Calculated with PBEsol in the unnamed code: longitudinal speed of sound, shear modulus and maximum zone-centre phonon frequency without LO shift for 14 crystals of space group F-43m.

```
crystal     longitudinal speed of sound (km/s)  shear modulus (GPa)  max. phonon at Γ, no LO shift (cm⁻¹)
SiGe6O8                                  4.144                 22.6                                855.86
SiSn6O8                                  3.655                 21.3                                822.41
SiPb6O8                                  2.859                 21.3                                813.32
Mg4SiSnO8                                7.905                 80.1                                777.36
TiNi4SiO8                                7.456                 68.4                                753.06
LiInCo4Se8                               4.474                 32.1                                332.50
NbVMo2                                   6.152                 82.9                                282.39
TaVRuW                                   5.376                109.3                                275.94
TiMnRhGe                                 6.446                108.4                                261.29
MnCoIrGe                                 5.208                 75.3                                251.36
TiMnIrGe                                 5.768                107.8                                251.34
TiTaIrMo                                 5.470                122.7                                249.81
TiIrWMo                                  5.526                122.0                                248.09
Fe2CoPb                                  4.414                 47.9                                219.79
```

SiGe6O8 has the highest maximum zone-centre phonon frequency without LO shift at 855.86 cm⁻¹. Fe2CoPb has the lowest maximum zone-centre phonon frequency without LO shift at 219.79 cm⁻¹. On the whole, shear modulus runs against maximum zone-centre phonon frequency without LO shift: the higher the maximum zone-centre phonon frequency without LO shift, the lower the shear modulus, with exceptions. TaVRuW and Fe2CoPb go against this: TaVRuW has the higher maximum zone-centre phonon frequency without LO shift (275.94 cm⁻¹ against 219.79 cm⁻¹) but the higher shear modulus (109.3 GPa against 47.9 GPa). The 5 crystals that contain silicon have a mean maximum zone-centre phonon frequency without LO shift of 804.40 cm⁻¹, the rest 263.61 cm⁻¹.